The table lists minimum direct gap and electron affinity for 9 sheets that contain tellurium, calculated with HSE06 in VASP. Structural relaxation was performed separately, with r2SCAN+rVV10.

| crystal | form | minimum direct gap (eV) | electron affinity (eV) |
|---|---|---|---|
| Ge2TeSe | single layer | 1.266 | 3.21 |
| PbSb2Te4 | single layer | 1.318 | 4.23 |
| Bi4Sb2Te8S | 2 layers | 0.889 | 4.43 |
| GeBi2Te4 | 2 layers | 1.098 | 4.14 |
| WTe2 | 3 layers | 1.381 | 3.56 |
| PbBi2Te4 | 2 layers | 1.080 | 4.30 |
| SnSb2Te4 | 2 layers | 0.650 | 4.26 |
| SnBiSbTe4 | 2 layers | 0.726 | 4.33 |
| Ge4TeSe3 | 2 layers | 1.507 | 3.38 |

In general, where the electron affinity is larger, the minimum direct gap is smaller. Bi4Sb2Te8S and SnSb2Te4 deviate from this tendency. Bi4Sb2Te8S has the larger electron affinity of the two (4.43 eV against 4.26 eV), yet its minimum direct gap is larger than that of SnSb2Te4 (0.889 eV against 0.650 eV).